Here we turn to 11 crystals of two elements. Their Young's modulus, bulk modulus and longitudinal speed of sound, as calculated with PBEsol in VASP, are listed in the table that follows.

```json
[
  {"crystal": "MoO3 (Cmcm)", "Young's modulus (GPa)": 140, "bulk modulus (GPa)": 114.6, "longitudinal speed of sound (km/s)": 6.633},
  {"crystal": "NbPt3 (P6_3/mmc)", "Young's modulus (GPa)": 290, "bulk modulus (GPa)": 284.4, "longitudinal speed of sound (km/s)": 4.845},
  {"crystal": "Cu2Ru (Immm)", "Young's modulus (GPa)": 177, "bulk modulus (GPa)": 212.6, "longitudinal speed of sound (km/s)": 5.376},
  {"crystal": "AgPb (P4/nmm)", "Young's modulus (GPa)": 38, "bulk modulus (GPa)": 59.3, "longitudinal speed of sound (km/s)": 2.616},
  {"crystal": "WAs (I4_1md)", "Young's modulus (GPa)": 230, "bulk modulus (GPa)": 222.0, "longitudinal speed of sound (km/s)": 5.026},
  {"crystal": "YHg (R-3m)", "Young's modulus (GPa)": 63, "bulk modulus (GPa)": 61.7, "longitudinal speed of sound (km/s)": 3.222},
  {"crystal": "MgPb3 (Cu3Au type)", "Young's modulus (GPa)": 34, "bulk modulus (GPa)": 46.0, "longitudinal speed of sound (km/s)": 2.547},
  {"crystal": "LaAu (CsCl type)", "Young's modulus (GPa)": 50, "bulk modulus (GPa)": 75.7, "longitudinal speed of sound (km/s)": 3.021},
  {"crystal": "PtTe (P4_2/mmc)", "Young's modulus (GPa)": 44, "bulk modulus (GPa)": 96.4, "longitudinal speed of sound (km/s)": 3.379},
  {"crystal": "V3Pd2 (I4/mmm)", "Young's modulus (GPa)": 168, "bulk modulus (GPa)": 200.7, "longitudinal speed of sound (km/s)": 5.631},
  {"crystal": "Al3Ir (Pmm2)", "Young's modulus (GPa)": 132, "bulk modulus (GPa)": 157.2, "longitudinal speed of sound (km/s)": 5.301}
]
```

We can see a general tendency here: where the Young's modulus is higher, the longitudinal speed of sound is mostly higher as well. NbPt3 is one case that doesn't fit. Its Young's modulus of 290 GPa is higher than the 140 GPa of MoO3. Its longitudinal speed of sound of 4.845 km/s is lower than the 6.633 km/s of MoO3. The longitudinal speed of sound ranges from 2.547 km/s for MgPb3 up to 6.633 km/s for MoO3.